This section collects minimum direct gap, mean nearest-neighbour distance and effective hole mass for 9 crystals of space group Pnma that contain oxygen. The values are results of PBEsol calculations carried out with Quantum ESPRESSO 7.5.

\begin{tabular}{lrrr}
\hline
crystal & minimum direct gap (eV) & mean nearest-neighbour distance (Å) & hole mass (mₑ) \\
\hline
NaScSe2O6 & 3.874 & 1.8225 & 1.800 \\
Mg2SiO4 & 4.735 & 1.7623 & 2.119 \\
MgZrO3 & 4.038 & 2.0476 & 0.864 \\
V2PbO6 & 2.070 & 1.8059 & 1.675 \\
SrCaO2 & 3.109 & 2.3329 & 1.278 \\
CaTiO3 & 2.465 & 2.0222 & 0.766 \\
Al2SiO5 & 5.242 & 1.6809 & 2.462 \\
Al2SnO5 & 2.581 & 1.8108 & 3.990 \\
LaInO3 & 2.881 & 2.2013 & 1.030 \\
\hline
\end{tabular}

When the crystals are compared pairwise, the one with the larger mean nearest-neighbour distance mostly has the smaller effective hole mass. Against this trend, SrCaO2 has a larger mean nearest-neighbour distance than CaTiO3 (2.3329 Å versus 2.0222 Å), and still the effective hole mass of SrCaO2 is larger: 1.278 mₑ against 0.766 mₑ. A further exception appears for Al2SnO5 and Mg2SiO4. Here Al2SnO5 has a larger mean nearest-neighbour distance, 1.8108 Å compared with 1.7623 Å, but an effective hole mass that is larger, 3.990 mₑ compared with 2.119 mₑ. The mean nearest-neighbour distance is almost equal for NaScSe2O6 (1.8225 Å) and Al2SnO5 (1.8108 Å), whereas the effective hole mass is 1.800 mₑ for the former and 3.990 mₑ for the latter. Of all entries, CaTiO3 shows the smallest effective hole mass, 0.766 mₑ, and Al2SnO5 the largest, 3.990 mₑ.